### Shear modulus, bulk modulus, formation energy and mean nearest-neighbour distance across crystals of space group Pm

Here are shear modulus, bulk modulus, formation energy and mean nearest-neighbour distance for 9 crystals of space group Pm. None of these are measured. They were calculated with PET-OMat-S in UPET 0.3.1.

| crystal | shear modulus (GPa) | bulk modulus (GPa) | formation energy (eV/atom) | mean nearest-neighbour distance (Å) |
|---|---|---|---|---|
| Hf2GeN4 | 37.46 | 120.63 | −1.03 | 1.96 |
| NiPd2IrSi4 | 70.14 | 162.93 | −0.56 | 2.39 |
| ZrNb2IrSi4 | 64.32 | 170.77 | −0.55 | 2.52 |
| GaIn2SbAsP | 23.03 | 47.17 | −0.15 | 2.58 |
| Mn3PtIrMo3 | 104.44 | 239.17 | −0.11 | 2.55 |
| Fe3Co3Ni5Pt | 90.08 | 175.63 | −0.09 | 2.47 |
| MnFeCoNi6Pd3 | 76.14 | 165.39 | −0.05 | 2.51 |
| Cu3Au3Sn2 | 13.96 | 90.03 | −0.04 | 2.71 |
| CoCuAg4Sn2 | 19.12 | 81.76 | 0.11 | 2.70 |

The highest formation energy in the table belongs to CoCuAg4Sn2. The lowest belongs to Hf2GeN4. There is a tendency here. A larger mean nearest-neighbour distance mostly means a higher formation energy. GaIn2SbAsP and MnFeCoNi6Pd3 are one exception. The mean nearest-neighbour distance of GaIn2SbAsP is larger (2.58 Å against 2.51 Å). But its formation energy is lower (−0.15 eV/atom against −0.05 eV/atom). Group the crystals. 3 of them contain cobalt, with a mean formation energy of −0.01 eV/atom. The others give a mean of −0.41 eV/atom. Compare ZrNb2IrSi4 and MnFeCoNi6Pd3. The mean nearest-neighbour distance is almost equal (2.52 Å, 2.51 Å). The formation energy is not (−0.55 eV/atom, −0.05 eV/atom).